Using VASP 6.6.1 at the PBE level, we have calculated the density and volume per atom of 7 crystals of space group P4/mmm, and the table below sets them side by side. The column for the mean atomic mass requires no calculation, as it is given by the formula of each crystal.

```
crystal	density (g/cm³)	volume per atom (Å³)	mean atomic mass (u)
WSiB4	7.5	9.5	42.53
SmInO	7.1	22.0	93.73
In6O	6.8	24.7	100.70
Zr	5.8	26.0	91.22
ZrIn2Te2	4.7	40.5	115.21
ScSb2P3	4.7	22.5	63.57
Cr2AlC	4.6	12.9	35.75
```

Of the crystals in the table, ZrIn2Te2 has the largest volume per atom, 40.5 Å³, and WSiB4 the smallest, 9.5 Å³. We can see a general tendency here: where the volume per atom is larger, the mean atomic mass is mostly higher as well. Zr is one case that doesn't fit. Its volume per atom of 26.0 Å³ is larger than the 22.0 Å³ of SmInO. Its mean atomic mass of 91.22 u is lower than the 93.73 u of SmInO. The 3 crystals that contain indium have a mean volume per atom of 29.1 Å³, while the remaining ones average 17.7 Å³.

We should keep in mind that volumes from PBE tend to be slightly larger than measured, which makes the densities slightly too low.